For 14 crystals of space group C222 that contain oxygen, I ran PBE calculations in CP2K and collected the effective electron mass and lattice parameter a in the table below.

| crystal | electron mass (mₑ) | a (Å) |
|---|---|---|
| ZrGe3O8 | 0.374 | 5.4174 |
| Sn2CO6 | 0.399 | 5.4114 |
| Ge2CO6 | 0.466 | 5.0575 |
| ZrHf3O8 | 0.637 | 5.6372 |
| Zr3HfO8 | 0.642 | 5.6880 |
| Hf2GeO6 | 0.652 | 6.0184 |
| Zr2GeO6 | 0.729 | 6.1211 |
| ZrHfTi2O8 | 0.775 | 5.5194 |
| Si4GeSnO12 | 0.803 | 5.2006 |
| Zr2HfSiO8 | 0.931 | 5.4807 |
| ZrGe2O6 | 0.950 | 5.4895 |
| Si2CO6 | 1.049 | 4.8993 |
| Zr2HfSnO8 | 1.050 | 5.6753 |
| TiC2O6 | 1.936 | 4.2948 |

The extremes of the effective electron mass are TiC2O6 at 1.936 mₑ and ZrGe3O8 at 0.374 mₑ. I could not find a consistent link between the effective electron mass and the lattice parameter a in these data. For Si2CO6 1.049 mₑ, Ge2CO6 0.466 mₑ, Sn2CO6 0.399 mₑ, where only one element moves down the group, the effective electron mass goes down each time.